**Crystals that contain tellurium: Poisson's ratio and maximum zone-centre phonon frequency without LO shift**

This table holds calculated values of the Poisson's ratio and maximum zone-centre phonon frequency without LO shift for 8 crystals that contain tellurium, obtained with PET-MAD-S 1.6 in UPET.

```
crystal            Poisson's ratio  max. phonon at Γ, no LO shift (cm⁻¹)
Ga3Te4 (Fd-3m)              0.3684                                 177.1
Ge4Te3SeS4 (R3m)            0.3371                                 327.5
MgBeCd2Te4 (P3m1)           0.3361                                 461.6
Pb6Te2SeS3 (C2/m)           0.2866                                 183.3
Zn4Te3Se (I-42m)            0.2845                                 201.3
GeSn2Te2Se (P3m1)           0.2304                                 163.0
Ge5SnTeSe5 (P3m1)           0.2209                                 212.4
Sc2Sb2Te5Se (Pm)            0.2184                                 240.8
```

Comparing the maximum zone-centre phonon frequency without LO shift with the Poisson's ratio, we see no consistent pattern in this table.